### Computed minimum direct gap, effective electron mass and density: crystals that contain zirconium

The table lists minimum direct gap, effective electron mass and density for 8 crystals that contain zirconium, calculated with PBEsol in the unnamed plane-wave code. Unlike the other columns, the mean atomic mass follows from the formula alone.

```
crystal               minimum direct gap (eV)  electron mass (mₑ)  mean atomic mass (u)  density (g/cm³)
Ba3ZrTi2O9 (P4/mmm)                       1.9                 0.6                    50            6.207
Sr2ZrPbO6 (I4/m)                          2.4                 0.4                    57            6.689
ZrHfSn2Pb4O12 (Amm2)                      2.4                 0.3                    76            9.067
Zr4SiO10 (R-3m)                           2.5                 2.2                    37            5.967
Ba3Zr2PbO9 (P-3m1)                        3.2                 0.6                    63            7.022
Ca3ZrHf2O9 (P4/mmm)                       3.7                 0.5                    47            5.800
ZrHf3O8 (P-43m)                           4.3                 1.0                    63            9.613
ZrSi3O8 (P-4m2)                           4.8                 0.7                    25            2.104
```

The density spans from 2.104 g/cm³ for ZrSi3O8 to 9.613 g/cm³ for ZrHf3O8. A higher density mostly goes with a higher mean atomic mass. This does not hold for Zr4SiO10 and Ca3ZrHf2O9. Although Zr4SiO10 has the higher density (5.967 g/cm³ against 5.800 g/cm³), its mean atomic mass of 37 u is lower than the 47 u of Ca3ZrHf2O9. In g/cm³, the density equals 1.6605 times the mean atomic mass in u over the volume per atom in Å³.